Calculated maximum atomic spin moment and gap between filled and empty levels of point defects in crystals that contain carbon

We calculate the maximum atomic spin moment and gap between filled and empty levels of 10 point defects in crystals that contain carbon with r2SCAN, using the unnamed plane-wave code, and collect the values in the table below.

```
crystal  crystal structure                                      defect  max. spin moment of an atom (μB)  gap between filled and empty levels (eV)
GeC               wurtzite                  Co-doped, cell of 48 atoms                              0.79                                     0.287
SnC                 P6_3mc  Sn vacancy (site 1 of 3), cell of 35 atoms                              0.64                                     0.000
CaCO3                 R-3c                   F-doped, cell of 40 atoms                              0.27                                     1.100
K2CO3                 C2/c                                       25% B                              0.22                                     0.197
NaCNO                  R3m                 N vacancy, cell of 51 atoms                              0.18                                     0.000
MgCN2                 R-3m    far pair of Ge dopants, cell of 64 atoms                              0.09                                     0.486
TiSiC2                 R3m                  In-doped, cell of 28 atoms                              0.09                                     0.000
Sc4C3                I-43d                  Pb-doped, cell of 28 atoms                              0.07                                     0.128
ZrSiC2                P3m1                   N-doped, cell of 48 atoms                              0.03                                     0.000
SiC                    R3m                                     3.12% O                              0.00                                     0.448
```

Sorting by maximum atomic spin moment leaves the gap between filled and empty levels without a recognizable pattern.